# Films with (010) faces: computed ionisation energy and electron affinity

The table below lists ionisation energy and electron affinity for 6 films with (010) faces, all calculated with PBE+D3(BJ) in CP2K. Before these calculations, the structures were relaxed with a different method, PBEsol.

```
crystal,crystal structure,film,ionisation energy (eV),electron affinity (eV)
Sr3As4(010),Fdd2,8.9 Å,3.275,2.6
Ge5Sn(010),Imm2,"18.5 Å, H-capped",4.134,4.0
In2CuAuO4(010),C2/m,6.6 Å,4.644,4.5
Zn2SeS(010),Pmc2_1,20.2 Å,5.658,3.9
AgBi2S3Br(010),P2_1/m,6.0 Å,5.675,4.7
SiGeO4(010),Pmn2_1,8.7 Å,8.354,5.1
```

Sorting by electron affinity mostly sorts by ionisation energy as well: crystals with a larger electron affinity generally show a higher ionisation energy. Ge5Sn(010) and Zn2SeS(010) are a case where it does not hold. Ge5Sn(010) has 4.0 eV for electron affinity and Zn2SeS(010) has 3.9 eV, yet the ionisation energy of Ge5Sn(010) is lower, at 4.134 eV against 5.658 eV. For electron affinity, the range runs from 2.6 eV for Sr3As4(010) up to 5.1 eV for SiGeO4(010).